# Films with (010) faces compared by density of states near the Fermi level and work function

Here we look at 14 films with (010) faces. For each one, the table gives the density of states near the Fermi level and work function, calculated with RPBE using SIESTA. Keep in mind that the structures were first relaxed with PBE, and only then were the values calculated with another method.

```
crystal        crystal structure    film  DOS within 0.2 eV of the Fermi level (states/eV per atom)  work function (eV)
FeCo(010)                   Cmmm   8.1 Å                                                       0.84                 4.5
Ta3CN2(010)                 Amm2   9.2 Å                                                       0.48                 4.1
FeNi(010)                 P4/mmm   7.2 Å                                                       1.23                 3.9
AlCuPt(010)                 Ima2  13.1 Å                                                       0.32                 4.4
Ta2WMo2(010)                  Cm   9.1 Å                                                       0.85                 4.1
HfTiSi2(010)              Pmc2_1  15.4 Å                                                       0.62                 3.5
CoNiSiGe(010)             P2_1/m   8.1 Å                                                       0.61                 4.3
HfTiSi4(010)                Amm2   7.2 Å                                                       0.69                 4.2
ScNb2VB4(010)               Amm2   8.3 Å                                                       0.69                 3.2
NiPtGe2(010)              Pmn2_1   5.6 Å                                                       0.61                 4.3
TaNb3O8(010)                Cmmm  10.5 Å                                                       0.44                 3.6
Ni2SiGe(010)              Pmc2_1   5.7 Å                                                       0.66                 3.9
Ca2WN2(010)                 C2/m   5.2 Å                                                       0.45                 1.7
Zr2CoP(010)               P2_1/m   5.5 Å                                                       0.99                 2.9
```

The largest work function belongs to FeCo(010) (4.5 eV), and the smallest to Ca2WN2(010) (1.7 eV). Knowing the work function of a crystal here does not tell you much about its density of states near the Fermi level.